Computed values of mean nearest-neighbour distance and surface energy for films with (10-11) faces that contain nickel

The following table gives calculated values for the mean nearest-neighbour distance and surface energy of 6 films with (10-11) faces that contain nickel. All values come from EAM calculations performed in LAMMPS.

| crystal | crystal structure | film | mean nearest-neighbour distance (Å) | surface energy (J/m²) |
|---|---|---|---|---|
| Al4Ni(10-11) | R-3m | 4.9 Å | 2.602 | 1.14 |
| FeNi(10-11) | R-3m | 8.5 Å | 2.482 | 1.74 |
| Ni(10-11) | hcp | 3.7 Å | 2.444 | 1.80 |
| Fe2Ni3(10-11) | R-3m | 8.5 Å | 2.425 | 1.86 |
| Fe3Ni2(10-11) | R-3m | 9.9 Å | 2.412 | 1.95 |
| Co2Ni2Cu(10-11) | R-3m | 4.2 Å | 2.417 | 2.07 |

At the upper end of the range of surface energies stands Co2Ni2Cu(10-11) with 2.07 J/m², and at the lower end Al4Ni(10-11) with 1.14 J/m². As a rule, those crystals whose mean nearest-neighbour distance is larger have a surface energy that is lower. Not every crystal fits. Co2Ni2Cu(10-11) has a larger mean nearest-neighbour distance than Fe3Ni2(10-11) (2.417 Å against 2.412 Å), but a higher surface energy (2.07 J/m² against 1.95 J/m²).